This table holds bulk modulus, mean nearest-neighbour distance, Debye temperature and Young's modulus of 8 crystals of space group P6_3/mmc. None of it is measured. I calculated everything with SevenNet-0 in SevenNet 0.13.0.

```
crystal,bulk modulus (GPa),mean nearest-neighbour distance (Å),elastic Debye temperature (K),Young's modulus (GPa)
NaAgSn,51,2.9568,191.0,43.3
Ni2AuSn3,95,2.5980,193.7,63.6
InTlS2,42,2.8142,184.3,44.1
NaFeSn,43,2.8557,232.0,51.0
Zr2InC,120,2.5318,307.6,110.3
Zr2AlC,121,2.4948,378.7,121.1
Zr2TlC,103,2.5428,265.0,104.2
TiNi2Sb,144,2.5145,199.7,48.5
```

The mean nearest-neighbour distance ranges from 2.4948 Å for Zr2AlC to 2.9568 Å for NaAgSn. A higher bulk modulus tends to go with a smaller mean nearest-neighbour distance, though not in every case. One exception: NaAgSn has a higher bulk modulus than InTlS2, 51 GPa against 42 GPa, but its mean nearest-neighbour distance is larger, 2.9568 Å against 2.8142 Å.